Computed electron affinity and ionisation energy for single layers that contain chlorine

Each row holds one of 12 single layers that contain chlorine, together with its electron affinity and ionisation energy. The values come from PBE calculations run in Quantum ESPRESSO 7.5.

| crystal | electron affinity (eV) | ionisation energy (eV) |
|---|---|---|
| AgPb4ClO4 | 2.8 | 5.653 |
| BTeCl | 3.4 | 5.697 |
| ZnHgCl4 | 5.0 | 7.472 |
| Al2NCl | 2.9 | 5.358 |
| CdCl2 | 4.1 | 8.047 |
| FeCl3 | 6.5 | 7.328 |
| In2NCl | 4.7 | 5.604 |
| Zn3Si2GeCl18 | 5.2 | 7.605 |
| In2ICl | 2.8 | 4.802 |
| SnCl2 | 4.4 | 6.790 |
| Ga2NCl | 3.6 | 5.750 |
| MgMnCl4 | 4.4 | 6.411 |

Sorting by ionisation energy brings out a trend: the electron affinity is mostly larger where the ionisation energy is higher, even if not in every case. One exception is CdCl2: its ionisation energy is higher than that of FeCl3 (8.047 eV against 7.328 eV), yet its electron affinity is smaller, at 4.1 eV against 6.5 eV. Similar ionisation energy (5.653 eV for AgPb4ClO4, 5.604 eV for In2NCl) goes here with a clearly different electron affinity (2.8 eV and 4.7 eV).